Calculated values of band gap and minimum optical phonon frequency are given below for 8 crystals that contain oxygen. All calculations were performed with PBE in VASP.

| crystal | structure | band gap (eV) | min. optical phonon at Γ (cm⁻¹) |
|---|---|---|---|
| K2ZrMoO6 | P4/mmm | 0.0 | -339.71 |
| La2LuAlO6 | Cm | 3.2 | -128.45 |
| Rb3K3Au2O2 | P-4m2 | 0.2 | 25.66 |
| LaScBi2O6 | R3 | 3.0 | 69.49 |
| SrTi2PbO6 | Pmm2 | 2.2 | 74.55 |
| LiLaSO | P4/nmm | 3.2 | 74.83 |
| La2SeO2 | P-3m1 | 2.4 | 97.91 |
| WSi3O8 | C2/m | 0.0 | 169.23 |

The 4 crystals that contain lanthanum have a mean band gap of 3.0 eV, against 0.6 eV for the remaining crystals. In these data, the band gap gives no clear indication of the minimum optical phonon frequency. Calculations with PBE usually give band gaps smaller than measured ones. In the phonon table, negative frequencies are used to denote imaginary modes. Their presence indicates that the structure is not stable in this form.